Calculated maximum shift of a host atom and gap between filled and empty levels for 12 point defects in crystals that contain oxygen (PBE, the unnamed code).

| crystal | crystal structure | defect | max. shift of a host atom (Å) | gap between filled and empty levels (eV) |
|---|---|---|---|---|
| HfTiO4 | Cm | Hf vacancy (site 2 of 2), cell of 35 atoms | 0.370 | 0.000 |
| Ag2O | Pn-3m | H interstitial, cell of 25 atoms | 0.861 | 0.000 |
| ZrO2 | P2_1/c | O vacancy (4-fold site), cell of 23 atoms | 0.074 | 1.039 |
| Li2MgMn3O8 | R-3m | Li vacancy, cell of 55 atoms | 0.072 | 0.000 |
| Al2O3 | C2/m | Al vacancy (6-fold site), cell of 29 atoms | 0.368 | 0.000 |
| TaInO4 | P2/c | In vacancy, cell of 23 atoms | 0.230 | 0.000 |
| Zn6CdO7 | C2/m | O vacancy (site 2 of 4), cell of 41 atoms | 0.602 | 0.857 |
| SiO2 | P6_322 | O vacancy (site 1 of 2), cell of 35 atoms | 0.636 | 5.272 |
| ZrTiPb2O6 | Pmm2 | O vacancy (next to 2 Zr), cell of 29 atoms | 0.156 | 0.865 |
| HfSiO4 | I4_1/amd | Si-on-Hf antisite, cell of 36 atoms | 0.341 | 3.241 |
| ZrHfTi2O8 | P2 | Hf-on-Ti antisite (site 1 of 2), cell of 36 atoms | 0.108 | 2.931 |
| InHO2 | Pmn2_1 | In vacancy, cell of 31 atoms | 0.237 | 0.034 |

Between the maximum shift of a host atom and the gap between filled and empty levels there is no clear connection in this set.